For 7 crystals with the rock-salt structure, the lattice parameter a and longitudinal speed of sound were calculated with PBE, using VASP. The values are given in the table below.

```
crystal	a (Å)	longitudinal speed of sound (km/s)
LiI	6.017	3.0
LaBi	6.656	3.3
GeSe	5.662	4.6
HfP	5.233	5.1
MgSe	5.504	5.3
ZrB	4.905	6.9
CrN	4.146	7.5
```

- As a rule, the crystals with the larger lattice parameter a are those with the lower longitudinal speed of sound.
- This does not hold for LaBi and LiI. The lattice parameter a of LaBi is larger (6.656 Å against 6.017 Å), but its longitudinal speed of sound is higher (3.3 km/s against 3.0 km/s).
- CrN is found to have the highest longitudinal speed of sound in the table (7.5 km/s), while LiI has the lowest (3.0 km/s).